## Crystals of space group I-42m that contain nitrogen: lattice parameter c, volume per atom, density and band gap

Unnamed-code calculations with r2SCAN provided the lattice parameter c, volume per atom, density and band gap of the 9 crystals of space group I-42m that contain nitrogen in the table.

```
crystal,c (Å),volume per atom (Å³),density (g/cm³),band gap (eV)
In4CN2O,10.24,16.004,6.7,0.00
ZnGa2SnN4,9.32,12.373,6.4,1.08
HfZnGa2N4,9.45,12.365,7.4,2.60
Ga4CN2O,9.20,11.749,5.9,1.99
ZnGa2GeN4,8.87,11.344,6.1,2.09
MgGa2SiN4,8.50,10.947,4.7,3.32
Al4CN2O,8.96,10.796,3.2,2.48
ZnGa2SiN4,8.62,10.783,5.6,3.00
BeAl2SiN4,8.45,9.402,3.2,4.04
```

The lattice parameter c ranges from 8.45 Å for BeAl2SiN4 to 10.24 Å for In4CN2O. In general, the lattice parameter c is larger where the volume per atom is larger. Contrary to this tendency, the lattice parameter c of ZnGa2SnN4 (9.32 Å) is smaller than that of HfZnGa2N4 (9.45 Å), even though the volume per atom of ZnGa2SnN4 (12.373 Å³) is larger than that of HfZnGa2N4 (12.365 Å³). The mean lattice parameter c is 8.52 Å for the 3 crystals that contain silicon and 9.34 Å for the rest.